For 7 crystals that contain indium, the minimum direct gap and effective electron mass were calculated with PBEsol using ABINIT and are given below. Before the calculations, each crystal structure was relaxed with PBE. The column of mean atomic mass is derived from the formula alone.

```
crystal     structure  mean atomic mass (u)  minimum direct gap (eV)  electron mass (mₑ)
Sc2InN3         P-3m1                    41                      2.1                0.51
YScInN3          P3m1                    48                      2.0                0.47
In2Ge2O7        Fd-3m                    44                      1.1                0.16
AlGaInP3         P3m1                    51                      0.9                0.10
Be2InN2Cl       P-6m2                    33                      0.8                0.25
ScInN2         P4/mmm                    47                      0.6                0.08
Ga5InAs3P3       P3m1                    65                      0.4                0.03
```

At the extremes of effective electron mass lie Sc2InN3, with 0.51 mₑ, and Ga5InAs3P3, with 0.03 mₑ. A larger minimum direct gap mostly goes with a larger effective electron mass. In2Ge2O7 departs from this trend: its minimum direct gap of 1.1 eV exceeds the 0.8 eV of Be2InN2Cl, yet its effective electron mass of 0.16 mₑ is smaller than the 0.25 mₑ of Be2InN2Cl. A mean effective electron mass of 0.33 mₑ is found for the 4 crystals that contain nitrogen, against 0.10 mₑ for all others.

Some of the crystals considered here are hypothetical, and calculations of this type cannot show whether they can be prepared.